**Calculated Young's modulus, density, lattice parameter b and bulk modulus of crystals of space group Pm that contain tellurium**

The table below lists the Young's modulus, density, lattice parameter b and bulk modulus of 10 crystals of space group Pm that contain tellurium, all calculated with rVV10 in the unnamed plane-wave code.

| crystal | Young's modulus (GPa) | density (g/cm³) | b (Å) | bulk modulus (GPa) |
|---|---|---|---|---|
| Pb4TeSeS2 | 43 | 7.38 | 4.402 | 37.2 |
| Ga2TeSe | 39 | 5.01 | 4.022 | 27.9 |
| Al4Si4TeS3 | 54 | 2.60 | 3.823 | 38.0 |
| BiSb3Te6 | 50 | 6.41 | 4.414 | 34.1 |
| Ga4Te3Se | 38 | 5.09 | 4.100 | 26.9 |
| Ge2Sn2TeSe2S | 39 | 5.30 | 4.121 | 27.6 |
| Al4Si4Te3S | 51 | 3.32 | 3.974 | 34.4 |
| Ge4Te3S | 47 | 5.23 | 4.179 | 33.4 |
| GeSnTeSe | 33 | 5.58 | 4.230 | 25.9 |
| AsP3Te6 | 40 | 5.40 | 4.063 | 30.1 |

The lattice parameter b ranges from 3.823 Å for Al4Si4TeS3 up to 4.414 Å for BiSb3Te6. The data suggest that the density tends to increase with the lattice parameter b, even if not every crystal follows this. One exception concerns Ge4Te3S and AsP3Te6. The lattice parameter b is larger for Ge4Te3S (4.179 Å) than for AsP3Te6 (4.063 Å), while the density of Ge4Te3S, at 5.23 g/cm³, is lower than that of AsP3Te6, at 5.40 g/cm³.